Density of states near the Fermi level and density of crystals of space group Cm

The table below gives the density of states near the Fermi level and density for 11 crystals of space group Cm. All numbers come from PBEsol calculations run in SIESTA.

| crystal | DOS within 0.2 eV of the Fermi level (states/eV per atom) | density (g/cm³) |
|---|---|---|
| Ta2W3CN4 | 0.35 | 15.7 |
| Cu4AgPt | 0.31 | 11.9 |
| TaVF | 0.55 | 10.4 |
| AlGaIn2AsN3 | 0.11 | 5.9 |
| TaSi3Ge3C | 0.44 | 5.5 |
| Al3AgSn | 0.40 | 5.5 |
| In4P3Cl3 | 0.15 | 4.3 |
| Si2GeC | 0.13 | 3.9 |
| BaMg2Al2 | 0.53 | 3.0 |
| SrMg2Al2 | 0.42 | 2.5 |
| CaMg2Al2 | 0.40 | 2.0 |

The density does not show a clear connection to the density of states near the Fermi level here. The table spans values of the density of states near the Fermi level from 0.11 states/eV per atom to 0.55 states/eV per atom. The top value is found for TaVF. The bottom value is found for AlGaIn2AsN3.